Computed values of band gap, formation energy and density for crystals of space group R-3m

For 12 crystals of space group R-3m, the band gap, formation energy and density were calculated with TPSS in VASP, and the results are collected in the following table.

| crystal | band gap (eV) | formation energy (eV/atom) | density (g/cm³) |
|---|---|---|---|
| KYS2 | 2.478 | −1.99 | 3.049 |
| ScAlN2 | 0.780 | −1.60 | 4.168 |
| CuAsF4 | 0.684 | −1.41 | 4.873 |
| Y4Ti3SnO14 | 3.109 | −3.23 | 5.238 |
| CuSbF4 | 0.952 | −1.65 | 5.305 |
| YSc2GaN4 | 0.504 | −1.42 | 5.360 |
| ScGaN2 | 1.471 | −1.03 | 5.615 |
| ScInN2 | 1.916 | −0.87 | 6.399 |
| Y4Hf3SnO14 | 3.614 | −3.39 | 7.141 |
| CdPbTe2 | 0.000 | −0.34 | 7.578 |
| CeZr | 0.000 | 0.14 | 7.753 |
| NiAu | 0.000 | 0.20 | 14.880 |

At one end of the range lies NiAu, with a formation energy of 0.20 eV/atom, and at the other end lies Y4Hf3SnO14, with a formation energy of −3.39 eV/atom. A tendency is seen for the formation energy to decrease as the band gap increases: crystals with a larger band gap mostly show a lower formation energy. Comparison of ScInN2 with ScAlN2 shows a departure from this pattern. The band gap of ScInN2 is larger (1.916 eV compared with 0.780 eV), whereas its formation energy is higher (−0.87 eV/atom compared with −1.60 eV/atom).